**Mean nearest-neighbour distance and minimum optical phonon frequency of crystals that contain copper**

The table below lists the mean nearest-neighbour distance and minimum optical phonon frequency of 14 crystals that contain copper, all calculated with EAM in LAMMPS.

```
crystal       structure  mean nearest-neighbour distance (Å)  min. optical phonon at Γ (cm⁻¹)
FeCo2Cu          P4/mmm                                2.527                           190.10
TiCuPt     half-Heusler                                2.504                           161.29
CuAgPt     half-Heusler                                2.494                           134.92
Fe2Co3Cu3         P-4m2                                2.528                           133.80
NiCu               R-3m                                2.510                           120.38
CoCuAg2           P-6m2                                2.719                            56.47
Co2Ni3Cu2           R3m                                2.496                            56.20
AlCu2Ag2           Immm                                2.668                            55.15
CoCu7              Pmmm                                2.533                            54.31
NiCu2Ag             R3m                                2.570                            53.61
CoCu2Ag            R-3m                                2.561                            52.28
ZrTiCu2            P4mm                                2.691                            42.49
Al3Cu4Ag3          P3m1                                2.690                            26.00
NiCuAgPt           Pmmm                                2.586                           -56.64
```

Among these crystals, FeCo2Cu has the highest minimum optical phonon frequency, 190.10 cm⁻¹, and NiCuAgPt the lowest minimum optical phonon frequency, -56.64 cm⁻¹. In most cases, a larger mean nearest-neighbour distance goes together with a lower minimum optical phonon frequency. One deviation concerns CoCuAg2 and CoCu2Ag, where the mean nearest-neighbour distance is larger for CoCuAg2 (2.719 Å, compared with 2.561 Å for CoCu2Ag) but the minimum optical phonon frequency of CoCuAg2 (56.47 cm⁻¹) is higher than that of CoCu2Ag (52.28 cm⁻¹). FeCo2Cu and Co2Ni3Cu2 provide a further exception: with 2.527 Å, the mean nearest-neighbour distance of FeCo2Cu is larger than the 2.496 Å of Co2Ni3Cu2, while the minimum optical phonon frequency of FeCo2Cu, at 190.10 cm⁻¹, is higher than that of Co2Ni3Cu2 (56.20 cm⁻¹). Close agreement in mean nearest-neighbour distance between TiCuPt (2.504 Å) and Co2Ni3Cu2 (2.496 Å) is not matched by their minimum optical phonon frequency, which is 161.29 cm⁻¹ and 56.20 cm⁻¹. In the table of phonon frequencies, imaginary modes are listed as negative values. Their presence shows that the structure, as given, is not stable.